# Calculated density of states near the Fermi level, change in volume per atom and substitution energy of molybdenum-doped crystals

The table lists density of states near the Fermi level, change in volume per atom and substitution energy for 10 molybdenum-doped crystals. All values were calculated with r2SCAN+rVV10 in the unnamed code.

```
crystal	crystal structure	defect	DOS within 0.4 eV of the Fermi level (states/eV per atom)	change in volume (%)	substitution energy (eV)
TiSe2	CdI2 type	Mo-doped, cell of 27 atoms	0.287	-0.3	2.6
SnO	P4/nmm	Mo-doped, cell of 32 atoms	0.079	-1.6	2.0
VO2	P4_2/mnm	Mo-doped, cell of 24 atoms	0.377	2.8	1.4
AlRu	CsCl type	Mo-doped, cell of 32 atoms	0.600	1.2	1.2
Cr23C6	Fm-3m	Mo-doped, cell of 29 atoms	0.765	1.8	0.6
Nb2Ni	I4/mcm	Mo-doped, cell of 24 atoms	0.982	-0.7	0.4
Rh3W	P6_3/mmc	Mo-doped, cell of 24 atoms	0.694	0.0	0.1
W2C	P-31m	Mo-doped, cell of 27 atoms	0.527	0.0	-0.2
V7Co	Im-3m	Mo-doped, cell of 32 atoms	1.172	0.6	-0.3
Rh	fcc	Mo-doped, cell of 27 atoms	1.179	0.4	-1.3
```

Of all entries, Mo-doped Rh has the highest density of states near the Fermi level (1.179 states/eV per atom) and Mo-doped SnO the lowest (0.079 states/eV per atom). Where the density of states near the Fermi level is higher, the substitution energy is usually lower. Compare Mo-doped Cr23C6 (density of states near the Fermi level 0.765 states/eV per atom, substitution energy 0.6 eV) with Mo-doped W2C (density of states near the Fermi level 0.527 states/eV per atom, substitution energy -0.2 eV). Mo-doped Cr23C6 has the higher density of states near the Fermi level, yet the higher substitution energy. Defect energies are for neutral defects, with atoms exchanged with the pure elements.